I ran r2SCAN calculations in the unnamed code for 15 crystals that contain titanium and collected their phonon-limited resistivity at 300 K, formation energy and volume per atom in the table below.

\begin{tabular}{lrrr}
\hline
crystal & resistivity from phonons at 300 K (μΩ cm) & formation energy (eV/atom) & volume per atom (Å³) \\
\hline
TiTaW2 (P4mm) & 21 & 0.00 & 16.52 \\
TiW (Fd-3m) & 21 & -0.02 & 16.04 \\
Ti3Pd (Pm-3n) & 82 & -0.35 & 16.01 \\
TiAl5 (R-3c) & 38 & -0.22 & 15.95 \\
TiNbAl4 (Amm2) & 16 & -0.45 & 15.86 \\
TiTaIrMo (F-43m) & 11 & -0.65 & 15.67 \\
Ti5Cu3 (P4/mmm) & 42 & -0.10 & 14.95 \\
TiNbSi4 (Amm2) & 31 & -0.48 & 14.52 \\
TiIrSi (P-62m) & 149 & -1.04 & 14.43 \\
TiMoSi4 (C2/m) & 15 & -0.41 & 13.69 \\
TiTaC2 (P-4m2) & 15 & -0.36 & 13.54 \\
TiNiSi2 (Pmn2\_1) & 44 & -0.55 & 12.83 \\
Ti3GaC2 (P6\_3/mmc) & 19 & -0.97 & 12.48 \\
Hf3TiN4 (Pm-3m) & 23 & -1.88 & 11.16 \\
HfTi2TaN4 (Pmm2) & 29 & -1.67 & 10.32 \\
\hline
\end{tabular}

There is no consistent pattern linking phonon-limited resistivity at 300 K to volume per atom among these entries. I find the highest phonon-limited resistivity at 300 K for TiIrSi, 149 μΩ cm, and the lowest phonon-limited resistivity at 300 K for TiTaIrMo, 11 μΩ cm.